We calculated the gap between filled and empty levels and maximum atomic spin moment of 11 point defects in crystals that contain nitrogen using LDA as implemented in Quantum ESPRESSO 7.5. The table below collects the values. The calculations started from structures that had already been relaxed with PBEsol.

| crystal | crystal structure | defect | gap between filled and empty levels (eV) | max. spin moment of an atom (μB) |
|---|---|---|---|---|
| Si4SeN4O | Cm | N interstitial, cell of 31 atoms | 0.73 | 0.507 |
| Na2LiN3O6 | Imm2 | Na vacancy, cell of 23 atoms | 0.22 | 0.137 |
| ScInN2 | P-3m1 | Sc vacancy (site 1 of 2), cell of 35 atoms | 0.00 | 0.167 |
| Sr2BBrN2 | R-3m | N vacancy, cell of 23 atoms | 0.00 | 0.051 |
| LiNO3 | R-3c | N vacancy, cell of 39 atoms | 0.88 | 0.277 |
| ScIn3N4 | P3m1 | C-doped, cell of 32 atoms | 0.00 | 0.426 |
| CsCSN | Pnma | Ga-doped, cell of 32 atoms | 0.13 | 0.538 |
| Si3N4 | I-43d | 8.33% In | 0.00 | 0.074 |
| Si5GeN8 | I-4 | Si vacancy (site 2 of 2), cell of 27 atoms | 0.00 | 0.398 |
| Si3Ge3N8 | C2 | Ge vacancy (site 2 of 2), cell of 27 atoms | 0.00 | 0.440 |
| AlBN2 | P3m1 | N vacancy (next to 1 B), −1% biaxial strain in the (0001) plane, cell of 35 atoms | 0.29 | 0.154 |

Across these crystals, the maximum atomic spin moment and the gap between filled and empty levels appeared to vary independently.